Here are 9 crystals that contain rhodium. The columns show basal-plane Drude plasma energy and maximum atomic spin moment. These are calculated values. The method is PBEsol, and the program is VASP 6.6.1. The atomic mass values are not results of the calculations. They follow from the composition in the formula.

```
crystal    structure  basal-plane Drude plasma energy (eV)  max. spin moment of an atom (μB)  mean atomic mass (u)
Al3CoNiRh       P4mm                                  4.84                               0.4                    50
Co2NiRh       P4/mmm                                  6.54                               1.7                    70
Co2NiRh         P3m1                                  6.31                               1.7                    70
Co3Rh           R-3m                                  6.84                               1.7                    70
Co2RhMo         P3m1                                  6.04                               1.6                    79
Co2RhRu         P3m1                                  6.52                               1.6                    80
CoRh          P4/nmm                                  6.55                               1.6                    81
CoRhRu          I4mm                                  7.50                               0.7                    88
AgRh          P4/mmm                                  7.01                               0.6                   105
```

A higher mean atomic mass mostly goes with a higher basal-plane Drude plasma energy. The link is not strict. Co2RhRu and Co3Rh break this trend. Co2RhRu has the higher mean atomic mass of the two, 80 u against 70 u. Yet its basal-plane Drude plasma energy is lower: 6.52 eV against 6.84 eV. The top value of the basal-plane Drude plasma energy belongs to CoRhRu: 7.50 eV. The bottom value belongs to Al3CoNiRh: 4.84 eV.